### Calculated outward shift of the neighbours and density of states near the Fermi level for point defects in crystals that contain lithium

Here we list outward shift of the neighbours and density of states near the Fermi level for 7 point defects in crystals that contain lithium. The calculations used PBEsol and were run in the unnamed plane-wave code.

```
crystal,crystal structure,defect,mean outward shift of neighbours (Å),DOS within 0.4 eV of the Fermi level (states/eV per atom)
LiAuAsCl,Pmmn,"Au-on-Cl antisite, cell of 32 atoms",0.116,0.23
Li4InAg2Bi,R3m,"Li-on-Ag antisite (next to 1 Bi, 3 In and 10 Li), cell of 32 atoms",0.022,0.26
Li4MgHg2Ge,R3m,"Li vacancy (next to 3 Ge, 4 Hg, 4 Li and 3 Mg), cell of 31 atoms",-0.047,0.27
Sr2LiGe3,Pnnm,"Li-on-Ge antisite (4-fold site), cell of 48 atoms",0.084,0.28
Li6ZnAg,R-3m,"Li-on-Ag antisite, cell of 32 atoms",0.083,0.43
Li,bcc,"Li vacancy, cell of 53 atoms",-0.197,0.49
LiAlNi4Se8,F-43m,"Se-on-Ni antisite, cell of 28 atoms",0.211,0.60
```

In this table, the density of states near the Fermi level says little about the outward shift of the neighbours. The largest outward shift of the neighbours belongs to the Se-on-Ni antisite in LiAlNi4Se8 (0.211 Å). The smallest outward shift of the neighbours belongs to the Li vacancy in Li (-0.197 Å).